I ran 9 point defects in crystals that contain hydrogen through Quantum ESPRESSO at the PBE level. The table gives their distance to the site's neighbours, maximum gap near the Fermi level and change in volume per atom.

```
crystal,crystal structure,defect,mean distance to neighbours (Å),max. gap near the Fermi level (eV),change in volume (%)
Ca2HN,P-3m1,"Si-doped, cell of 36 atoms",2.72,0.630,6.1
InHF2,P4/mmm,"Sn-doped, cell of 32 atoms",1.79,0.849,1.9
Li4ZnH3N3,Imm2,"In-doped, cell of 44 atoms",2.24,1.543,6.1
RbLi2H3,P-3m1,25% Mg,2.21,1.997,4.2
CsAlH4,Pnma,"Co-doped, cell of 24 atoms",1.54,2.314,-16.3
Cs4HI2F,Cmmm,"Cl-doped, cell of 32 atoms",3.31,2.921,2.2
CsHSO4,P2_1/c,"F-doped, cell of 28 atoms",1.72,3.037,6.1
AsH4F,P6_3mc,"Se-doped, cell of 36 atoms",1.50,3.704,8.2
LiHF2,R-3m,"S-doped, cell of 32 atoms",1.45,4.774,7.9
```

The distance to the site's neighbours ranges from 1.45 Å for S-doped LiHF2 to 3.31 Å for Cl-doped Cs4HI2F. Maximum gap near the Fermi level and distance to the site's neighbours tend to go opposite ways. Where the maximum gap near the Fermi level is larger, the distance to the site's neighbours is usually smaller. Sn-doped InHF2 and Cl-doped Cs4HI2F are a counterexample. With 2.921 eV against 0.849 eV, Cl-doped Cs4HI2F has the larger maximum gap near the Fermi level. But its distance to the site's neighbours is larger: 3.31 Å, against 1.79 Å for Sn-doped InHF2.